### The shear modulus and lattice parameter a of crystals of space group P3m1 that contain carbon

What follows is a table of shear modulus and lattice parameter a for 14 crystals of space group P3m1 that contain carbon, all of it calculated with PBE in VASP 6.6.1.

| crystal | shear modulus (GPa) | a (Å) |
|---|---|---|
| NbSiC2 | 76 | 3.221 |
| Si5C | 63 | 3.612 |
| BaZn2TeC | 18 | 4.113 |
| ZrWC | 82 | 3.145 |
| TaNbC | 125 | 3.129 |
| SiSnC2 | 114 | 3.350 |
| HfWC | 118 | 3.122 |
| MoSi3C4 | 142 | 3.106 |
| TaVC | 123 | 3.025 |
| TiSi3C4 | 97 | 3.140 |
| ZrHfCN | 144 | 3.216 |
| Ga2CO | 58 | 3.338 |
| TaSi3C4 | 119 | 3.151 |
| HfMoCN | 167 | 3.025 |

- HfMoCN has the highest shear modulus here (167 GPa), while BaZn2TeC sits at the other end with 18 GPa.
- I see a general tendency for the lattice parameter a to be smaller when the shear modulus is higher. It is a tendency, not a law.
- ZrHfCN and HfWC break the pattern. With 144 GPa, ZrHfCN has the higher shear modulus (against 118 GPa for HfWC), while its lattice parameter a of 3.216 Å is larger than the 3.122 Å of HfWC.
- The 3 crystals that contain hafnium have a mean shear modulus of 143 GPa, the others one of 92 GPa.